For this numerical experiment the defect formation energy and maximum shift of a host atom of 15 point defects in crystals that contain zinc were calculated with r2SCAN, using VASP 6.6.1, and the results are collected in the following table.

```
crystal     crystal structure                                                defect  defect formation energy (eV)  max. shift of a host atom (Å)
MgZn3O4                  P3m1     Mg-on-Zn antisite (site 1 of 6), cell of 48 atoms                          -2.6                           0.02
ZnSnN2                    R3m                      H interstitial, cell of 29 atoms                          -0.1                           0.65
ZnCd5Se4S2               P3m1      Se-on-S antisite (site 2 of 2), cell of 36 atoms                           0.1                           0.09
Zn5TeSeS3                Imm2            Zn vacancy (site 2 of 5), cell of 29 atoms                           2.3                           0.57
ZnCd4Te5                  R3m            Te vacancy (site 1 of 5), cell of 29 atoms                           2.8                           0.84
ZnPt3O6                  Cmmm            Pt vacancy (4-fold site), cell of 29 atoms                           3.0                           0.43
ZnCr2Se4               spinel                          Se vacancy, cell of 27 atoms                           3.2                           0.64
ZnCdTe2                  P3m1  Te vacancy (next to 1 Cd and 3 Zn), cell of 35 atoms                           3.2                           1.83
ZnAl2O4                spinel                     Li interstitial, cell of 29 atoms                           3.3                           0.30
Na2Zn2O3               P2_1/c             O vacancy (3-fold site), cell of 27 atoms                           4.0                           0.38
ZnCdO2                   P3m1                          Cd vacancy, cell of 35 atoms                           5.2                           0.14
MgZn2O3                  P3m1            Zn vacancy (site 2 of 4), cell of 35 atoms                           6.2                           0.32
Mg2ZnO3                 P-3m1            O vacancy (next to 6 Mg), cell of 23 atoms                           7.5                           0.01
Mg2ZnCdO4                  Pm            Mg vacancy (site 2 of 2), cell of 31 atoms                           9.2                           0.46
ZnSnO3                    R32                          Sn vacancy, cell of 39 atoms                          10.6                           0.30
```

The maximum shift of a host atom spans a range from 0.01 Å for the O vacancy in Mg2ZnO3 up to 1.83 Å for the Te vacancy in ZnCdTe2. The values of maximum shift of a host atom give no useful indication of the defect formation energy within this set of crystals. If only the 3 crystals that contain tellurium are considered, the average maximum shift of a host atom is 1.08 Å, whereas the other crystals give an average of 0.31 Å.